Table of formation energy, mean nearest-neighbour distance and density for crystals of three elements

The values in the following table are formation energy, mean nearest-neighbour distance and density for 8 crystals of three elements, all computed with PBEsol in SIESTA 5.4.2.

| crystal | formation energy (eV/atom) | mean nearest-neighbour distance (Å) | density (g/cm³) |
|---|---|---|---|
| ZnGeO3 (Pnma) | −1.55 | 1.9362 | 6.5 |
| Ge4SnSe5 (Cm) | −0.31 | 2.7067 | 5.6 |
| Na5LiS3 (Imm2) | −1.20 | 2.7075 | 1.8 |
| HfSnO4 (R-3m) | −2.68 | 2.1832 | 9.1 |
| BiSbTe3 (Immm) | −0.05 | 3.1058 | 7.5 |
| Hg3Te2Se (P3m1) | −0.16 | 2.7095 | 8.2 |
| CsCaH3 (cubic perovskite) | −0.57 | 2.4619 | 3.1 |
| Al6PN5 (P31m) | −1.36 | 1.9363 | 3.1 |

The density is highest for HfSnO4, with 9.1 g/cm³, and lowest for Na5LiS3, with 1.8 g/cm³. Sorting by mean nearest-neighbour distance does not bring the densities into any recognisable order. With mean nearest-neighbour distances of 2.7075 Å and 2.7095 Å, Na5LiS3 and Hg3Te2Se are close in mean nearest-neighbour distance, yet the density is 1.8 g/cm³ for Na5LiS3 and 8.2 g/cm³ for Hg3Te2Se.